## Calculated outward shift of the neighbours, gap between filled and empty levels and maximum shift of a host atom for oxygen vacancies

We calculated the outward shift of the neighbours, gap between filled and empty levels and maximum shift of a host atom of 12 oxygen vacancies with PBEsol. The calculations were run in VASP 6.6.1, and the results are collected in the table below.

| crystal | crystal structure | defect | mean outward shift of neighbours (Å) | gap between filled and empty levels (eV) | max. shift of a host atom (Å) |
|---|---|---|---|---|---|
| Zr2HfTiO8 | P-42m | O vacancy (3-fold site), cell of 23 atoms | −0.01 | 0.254 | 0.13 |
| Ta2O5 | C2/m | O vacancy (site 3 of 3), cell of 27 atoms | 0.07 | 0.555 | 0.25 |
| ZrTiO4 | P2_1/m | O vacancy (site 3 of 4), cell of 23 atoms | 0.02 | 0.658 | 0.22 |
| Al2GaInO6 | R3 | O vacancy (site 2 of 2), cell of 39 atoms | 0.00 | 1.834 | 0.30 |
| HfZn2SnO6 | R3 | O vacancy (3-fold site), cell of 39 atoms | −0.24 | 2.091 | 1.06 |
| Si2GeSnO8 | Cmmm | O vacancy (next to 1 Ge, 1 Si and 1 Sn), cell of 23 atoms | −0.10 | 2.183 | 0.36 |
| MgZnO2 | P3m1 | O vacancy (next to 1 Mg and 3 Zn), −4.5% biaxial strain in the (0001) plane, cell of 35 atoms | −0.18 | 2.302 | 0.27 |
| Zn2SiO4 | I-42d | O vacancy, cell of 27 atoms | −0.12 | 2.795 | 0.34 |
| Mg4ZnO5 | C2/m | O vacancy (next to 4 Mg and 2 Zn), cell of 29 atoms | −0.05 | 2.804 | 0.32 |
| Y2Si2O7 | C2/m | O vacancy (site 1 of 3), cell of 32 atoms | −0.04 | 3.073 | 0.63 |
| Al2AsPO8 | I-4 | O vacancy (site 4 of 4), cell of 23 atoms | −0.25 | 4.603 | 0.58 |
| SiO2 | Pna2_1 | O vacancy (site 2 of 2), cell of 23 atoms | −0.30 | 5.557 | 0.59 |

The gap between filled and empty levels ranges from 0.254 eV for the O vacancy in Zr2HfTiO8 to 5.557 eV for the O vacancy in SiO2. As a rule, crystals with a larger gap between filled and empty levels have a smaller outward shift of the neighbours, though the tendency is not strict. The O vacancy in Y2Si2O7 and the O vacancy in HfZn2SnO6 show an exception. The gap between filled and empty levels is larger for the O vacancy in Y2Si2O7 (3.073 eV, against 2.091 eV for the O vacancy in HfZn2SnO6), yet the outward shift of the neighbours of the O vacancy in Y2Si2O7 is larger: −0.04 Å against −0.24 Å. Of the crystals listed, 4 contain silicon. Their mean gap between filled and empty levels is 3.402 eV, while that of the others is 1.888 eV.